### Values of lattice thermal conductivity at 300 K, longitudinal speed of sound and lattice parameter a in crystals of space group P-43m that contain sulfur

The lattice thermal conductivity at 300 K, longitudinal speed of sound and lattice parameter a of 8 crystals of space group P-43m that contain sulfur are given in the table. All of them were obtained from calculations with PET-OMAD-S in UPET.

```
crystal,lattice thermal conductivity at 300 K (W/(m K)),longitudinal speed of sound (km/s),a (Å)
Cd4Te3S,3,3.248,6.3275
Cd4TeS3,6,3.779,5.9929
Cd4Se3S,7,3.645,6.0190
ZnCd3S4,12,4.404,5.7080
Zn4Se3S,16,4.501,5.5650
Zn3CdS4,16,4.975,5.4748
Be4Te3S,38,5.037,5.4259
Be4TeS3,47,6.699,5.0431
```

Ranking these crystals by lattice parameter a turns the ranking by longitudinal speed of sound completely upside down, without a single exception. The longitudinal speed of sound ranges from 3.248 km/s for Cd4Te3S up to 6.699 km/s for Be4TeS3. The 5 crystals that contain cadmium have a mean longitudinal speed of sound of 4.010 km/s, the others one of 5.412 km/s.